## Maximum shift of a host atom and defect formation energy of point defects in crystals that contain bromine

Below you'll find 19 point defects in crystals that contain bromine with their maximum shift of a host atom and defect formation energy. These are calculated values. The method was PBE+D3(BJ), run in VASP 6.6.1.

| crystal | crystal structure | defect | max. shift of a host atom (Å) | defect formation energy (eV) |
|---|---|---|---|---|
| Hf2BrN2Cl | R3m | Br vacancy, cell of 23 atoms | 0.071 | 3.61 |
| TiPBr | P3m1 | Ti-on-P antisite, cell of 27 atoms | 0.218 | 1.26 |
| RuBr3 | P6_3/mcm | H interstitial, cell of 25 atoms | 0.173 | 0.51 |
| Sr2CuBr2O2 | I4/mmm | Br vacancy, cell of 34 atoms | 0.089 | 2.53 |
| BiSBr | Pnma | S-on-Br antisite, cell of 24 atoms | 0.099 | 2.13 |
| SbSBr | Pnma | S-on-Br antisite, cell of 24 atoms | 0.178 | 1.89 |
| ZrBr3 | P6_3/mcm | B interstitial, cell of 25 atoms | 1.055 | 3.61 |
| IrRuBr6 | P-31m | Ir interstitial, cell of 25 atoms | 0.104 | 3.27 |
| ZrBrN | Pmmn | N vacancy, cell of 23 atoms | 0.119 | 3.75 |
| AgSbBr4 | P2/m | Ag vacancy, cell of 23 atoms | 0.177 | 0.57 |
| SnPb2I4Br2 | P3m1 | I vacancy (site 2 of 4), cell of 35 atoms | 0.296 | 2.70 |
| Sb4S4I3Br | Pm | S vacancy (site 1 of 4), cell of 23 atoms | 0.462 | 1.61 |
| Ti2BrN2Cl | R3m | N-on-Cl antisite, cell of 24 atoms | 0.261 | 5.29 |
| NiIBr | R3m | H interstitial, cell of 25 atoms | 0.439 | 0.59 |
| TiBrN | Pmmn | Br vacancy, cell of 23 atoms | 0.211 | 2.46 |
| NbPBr | P-6m2 | Nb vacancy (next to 6 Br), −0.75% biaxial strain in the (0001) plane, cell of 23 atoms | 0.145 | 0.73 |
| BeBr2 | Ibam | Br interstitial, cell of 31 atoms | 1.479 | 2.95 |
| NaBiAsBr | R3m | As vacancy, cell of 27 atoms | 0.238 | 1.81 |
| YCBr | C2/m | C interstitial, cell of 25 atoms | 0.724 | 1.99 |

For maximum shift of a host atom, the Br interstitial in BeBr2 is at the top with 1.479 Å. The Br vacancy in Hf2BrN2Cl is at the bottom with 0.071 Å. There is no clear link between defect formation energy and maximum shift of a host atom among these crystals.